Calculated maximum shift of a host atom, maximum gap near the Fermi level, maximum atomic spin moment and defect formation energy for point defects in crystals that contain chromium

We ran PBE calculations in the unnamed code on 10 point defects in crystals that contain chromium, and the table shows the resulting maximum shift of a host atom, maximum gap near the Fermi level, maximum atomic spin moment and defect formation energy.

```
crystal     crystal structure                                                                       defect  max. shift of a host atom (Å)  max. gap near the Fermi level (eV)  max. spin moment of an atom (μB)  defect formation energy (eV)
CaCrO4               I4_1/amd                                                 Ca vacancy, cell of 35 atoms                            0.1                                 2.3                               0.1                         10.86
CrPb2O5                  C2/m                                            Pb interstitial, cell of 33 atoms                            0.7                                 1.5                               0.4                          2.16
ZnCr2O4              I4_1/amd                                                 Zn vacancy, cell of 27 atoms                            0.1                                 1.4                               2.2                          2.63
KCrP2S7                    C2                                    S vacancy (site 4 of 4), cell of 32 atoms                            0.4                                 1.1                               2.6                          1.05
NaLiCr2O4                 P-1                                             N interstitial, cell of 33 atoms                            1.0                                 1.1                               2.3                          3.54
CrAl3Cd2S8               R-3m                          S vacancy (next to 3 Al and 1 Cd), cell of 27 atoms                            1.1                                 0.7                               2.7                          2.84
Cr2CdS4                spinel                                                  S vacancy, cell of 27 atoms                            1.1                                 0.6                               2.8                          2.68
LiCrSi2O6                C2/c                                                 Si vacancy, cell of 39 atoms                            1.8                                 0.4                               2.2                          8.71
CrAgSe2                   R3m  Ag-on-Cr antisite, +1% biaxial strain in the (0001) plane, cell of 28 atoms                            0.8                                 0.3                               2.8                          1.77
CrAgTe2                   R3m                                          Te-on-Cr antisite, cell of 28 atoms                            0.4                                 0.2                               3.1                          1.40
```

The maximum gap near the Fermi level and the maximum atomic spin moment broadly move in opposite directions here, with a larger maximum gap near the Fermi level typically paired with a smaller maximum atomic spin moment. One exception to this is the S vacancy in KCrP2S7, which has a larger maximum gap near the Fermi level than the Si vacancy in LiCrSi2O6 (1.1 eV against 0.4 eV), yet its maximum atomic spin moment of 2.6 μB is larger than the 2.2 μB of the Si vacancy in LiCrSi2O6. The 5 crystals that contain oxygen have a mean maximum atomic spin moment of 1.4 μB, while the others average 2.8 μB. We consider only neutral defects, with energies taken for atoms exchanged with the pure elements.